### Log entry: elastic constant C12, elastic constant C11 and Young's modulus of crystals that contain vanadium

The numbers in this table are calculated, not measured: elastic constant C12, elastic constant C11 and Young's modulus for 11 crystals that contain vanadium, from MACE-MPA-0 runs in MACE 0.3.16.

\begin{tabular}{lrrr}
\hline
crystal & C12 (GPa) & C11 (GPa) & Young's modulus (GPa) \\
\hline
NbVN2 (P321) & 251.06 & 381 & 217.40 \\
VAlCo2 (P4/mmm) & 177.43 & 194 & 132.22 \\
V6FeGe (Pm-3) & 94.79 & 286 & 208.36 \\
NbVSiC (P4/mmm) & 261.50 & 380 & 215.23 \\
V6PdPt (Pm-3) & 122.32 & 290 & 196.59 \\
VWC2 (P-3m1) & 303.77 & 695 & 547.10 \\
V3Cu3Sn2 (P-6m2) & 96.41 & 170 & 116.21 \\
VC (rock salt) & 169.27 & 716 & 498.33 \\
CsV2P2 (I4/mmm) & 31.91 & 54 & 66.07 \\
VCoNiSi3 (R3m) & 106.47 & 245 & 165.72 \\
Zr2V3Ni (R-3m) & 118.96 & 171 & 97.19 \\
\hline
\end{tabular}

Of all crystals in the table, VWC2 has the highest Young's modulus (547.10 GPa) and CsV2P2 the lowest Young's modulus (66.07 GPa). On the whole, crystals with a higher Young's modulus also have a higher elastic constant C11, though not every pair follows this. Compare V6FeGe with V6PdPt: Young's modulus is 208.36 GPa and 196.59 GPa, elastic constant C11 is 286 GPa and 290 GPa. So V6FeGe has the higher Young's modulus but the lower elastic constant C11. Splitting the table: the 3 crystals that contain carbon average 420.22 GPa in Young's modulus, the rest 149.97 GPa.